Calculated mean nearest-neighbour distance and surface energy for films with (110) faces

This file covers 16 films with (110) faces. Their mean nearest-neighbour distance and surface energy are results of calculations with r2SCAN in the unnamed code, not measured values.

| crystal | crystal structure | film | mean nearest-neighbour distance (Å) | surface energy (J/m²) |
|---|---|---|---|---|
| Si4GeC(110) | P-1 | 13.8 Å | 2.0134 | 2.09 |
| NbO(110) | Pm-3m | 7.9 Å | 2.0619 | 2.43 |
| SrZn2Ag(110) | P4/mmm | 12.1 Å | 2.8124 | 0.38 |
| LaNbO4(110) | C2/c | 14.6 Å | 1.9596 | 1.06 |
| AuPd(110) | P4/mmm | 8.0 Å | 2.8102 | 1.48 |
| Ba2FeBiO6(110) | Fm-3m | 5.8 Å | 1.9972 | 0.62 |
| TiTaSi4(110) | F222 | 4.1 Å | 2.4944 | 2.06 |
| FeNi(110) | P4/mmm | 5.2 Å | 2.4748 | 2.57 |
| Cs2TlMoF6(110) | Fm-3m | 6.8 Å | 2.2723 | 0.20 |
| HfCu2Se3(110) | C2/m | 11.2 Å | 2.4016 | 0.56 |
| CaMgGe(110) | half-Heusler | 14.4 Å | 2.8511 | 0.79 |
| Ra(110) | bcc | 10.7 Å | 4.4986 | 0.27 |
| Ta8Au(110) | I4/mmm | 20.4 Å | 2.8232 | 3.01 |
| ZrHfC2(110) | P4/mmm | 9.4 Å | 2.2809 | 1.82 |
| InSb(110) | zinc blende | 13.7 Å | 2.8256 | 0.44 |
| BiAsSe(110) | Pnma | 3.5 Å | 2.5596 | 0.29 |

Of the crystals listed, Ta8Au(110) has the highest surface energy (3.01 J/m²) and Cs2TlMoF6(110) the lowest (0.20 J/m²). In this table, the mean nearest-neighbour distance and the surface energy show no clear relation. Although their mean nearest-neighbour distance is almost equal, 2.8102 Å for AuPd(110) and 2.8232 Å for Ta8Au(110), the surface energy differs markedly: 1.48 J/m² against 3.01 J/m².